This table reports calculated distance to the site's neighbours and change in volume per atom for 13 point defects in crystals that contain cadmium. The calculations were made with PET-MAD-S 1.6 in UPET.

| crystal | crystal structure | defect | mean distance to neighbours (Å) | change in volume (%) |
|---|---|---|---|---|
| ZnCdSn2As4 | I-4 | Al-doped, cell of 40 atoms | 2.4937 | 0.39 |
| MgZn2CdS4 | P3m1 | Ga-doped, cell of 32 atoms | 2.3190 | -1.25 |
| ZnCd2Te3 | Imm2 | 6.67% As | 2.5019 | -1.66 |
| ZnCdTe2 | P3m1 | Cl-doped, cell of 36 atoms | 2.8551 | -0.45 |
| ZnCdPF | P-6m2 | Se-doped, cell of 32 atoms | 2.5618 | 1.18 |
| Cd | hcp | 4.17% Al | 2.9234 | -1.06 |
| Zn5Cd5Te8S2 | Cm | Al-doped, cell of 40 atoms | 2.6709 | 0.54 |
| CdSe | wurtzite | 25% Sb | 2.8066 | 3.85 |
| Nb2Cd3P4 | P-43m | Ag-doped, cell of 36 atoms | 2.4672 | -0.57 |
| CdSiAs2 | I-42d | Al-doped, cell of 32 atoms | 2.5292 | -0.89 |
| Cd4SiGeO8 | P3m1 | 12.5% F | 1.6492 | 3.38 |
| ZnCd2Hg3Te3S3 | Cm | Cl-doped, cell of 36 atoms | 2.3109 | 2.00 |
| Cd2Pb3Te5 | C2/m | 16.7% In | 3.1202 | 0.39 |

The distance to the site's neighbours ranges from 1.6492 Å for Cd4SiGeO8 with 12.5% F to 3.1202 Å for Cd2Pb3Te5 with 16.7% In. In this table, the change in volume per atom and the distance to the site's neighbours show no clear relation to each other.